The calculations covered 11 crystals of space group P3m1 that contain sulfur. They were done in GPAW with PBE+D3(BJ). The table records the effective electron mass and lattice parameter a for each.

| crystal | electron mass (mₑ) | a (Å) |
|---|---|---|
| ZnCdSeS | 0.108 | 4.06 |
| Zn2TeS | 0.134 | 4.04 |
| GaIn5Se5S | 0.074 | 3.96 |
| Hf2Sn3Se5S5 | 0.467 | 3.72 |
| ZrSnSeS3 | 0.441 | 3.68 |
| HfSeS | 0.499 | 3.66 |
| ZrHf2Se2S4 | 0.511 | 3.65 |
| ZrHfSeS3 | 0.508 | 3.65 |
| ZrHfSnS6 | 0.545 | 3.63 |
| W2SeS3 | 0.497 | 3.18 |
| Mo2SeS3 | 0.572 | 3.18 |

We saw a tendency in the table. Where the lattice parameter a was larger, the effective electron mass was mostly smaller. Compare ZrHf2Se2S4 with W2SeS3. The lattice parameter a of ZrHf2Se2S4 was 3.65 Å, that of W2SeS3 was 3.18 Å. The effective electron mass came to 0.511 mₑ and 0.497 mₑ. So the effective electron mass of ZrHf2Se2S4 was larger, against the tendency.